# Calculated bulk modulus, Young's modulus, density and volume per atom for crystals of space group Cm

This entry collects the bulk modulus, Young's modulus, density and volume per atom of 18 crystals of space group Cm. All values come from PET-OMat-S calculations run in UPET.

```
crystal	bulk modulus (GPa)	Young's modulus (GPa)	density (g/cm³)	volume per atom (Å³)
Al5InAs3P3	71	101	3.4	23.0
Ti2NbAl8	111	185	3.8	16.1
ZnBe2CdTe3Se	49	70	5.3	25.8
Ge5SnTe4Se2	30	44	5.7	27.8
Cd5PbS6	48	33	4.8	27.7
Si7C5	107	128	2.8	12.7
YScGaN3	135	162	5.5	12.3
Nb5VN3	237	264	7.7	13.3
Ge6SnTe6Se	30	46	5.8	28.5
CrRh10W	250	294	12.5	14.0
Ni3Au2Sn2	115	75	11.3	16.9
GaIn3Sb3As	41	56	5.4	33.0
Al2InB3As6	78	120	4.6	19.5
Sn5C3	68	86	6.3	20.9
Al4GaAsP4	78	114	2.9	21.4
Zr2TaCo3	149	79	9.4	15.9
Al4GaSb5	49	71	4.3	30.2
Y2Sc2AlInN6	150	254	5.5	12.5
```

Crystals with a higher bulk modulus tend to have a smaller volume per atom, though the trend is not strict. Not every pair follows it, however. For CrRh10W the bulk modulus is 250 GPa and for YScGaN3 it is 135 GPa, so CrRh10W has the higher bulk modulus, but its volume per atom of 14.0 Å³ is larger than the 12.3 Å³ found for YScGaN3. The 3 crystals that contain nitrogen have a mean volume per atom of 12.7 Å³, while the remaining ones average 22.2 Å³.